For 14 crystals of space group Pm-3m, the elastic constant C11, Debye temperature, bulk modulus and elastic constant C44 were calculated in GPAW at the PBE level and are listed below.

| crystal | C11 (GPa) | elastic Debye temperature (K) | bulk modulus (GPa) | C44 (GPa) |
|---|---|---|---|---|
| Cu4Br3Cl | 62 | 166.2 | 52.58 | 12.53 |
| Sc3GaGe | 167 | 356.3 | 57.81 | 19.83 |
| Sc3AlGe | 169 | 395.6 | 60.69 | 21.76 |
| Sc3GaSi | 170 | 401.1 | 59.29 | 22.60 |
| Sc3AlSi | 171 | 450.6 | 61.78 | 24.19 |
| Ca3CO | 157 | 541.1 | 63.49 | 40.18 |
| Sc3SnB | 196 | 481.8 | 83.88 | 61.36 |
| Co3PbC | 310 | 383.6 | 183.94 | 66.09 |
| CeB6 | 483 | 755.9 | 171.80 | 73.11 |
| Sc3SnC | 225 | 516.9 | 102.56 | 77.03 |
| Sc3GaC | 233 | 581.4 | 101.97 | 79.45 |
| Sc3InC | 216 | 523.8 | 99.34 | 80.97 |
| Fe3SnC | 468 | 586.1 | 235.46 | 118.75 |
| HfTa3C4 | 699 | 585.4 | 306.13 | 186.26 |

As a general tendency, a higher elastic constant C11 goes with a higher bulk modulus in this table. One exception: Sc3GaSi has the higher elastic constant C11 (170 GPa against 157 GPa for Ca3CO), yet its bulk modulus (59.29 GPa) is lower than that of Ca3CO (63.49 GPa). Averaged over the 8 crystals that contain scandium, the bulk modulus is 78.42 GPa, against 168.90 GPa for the rest.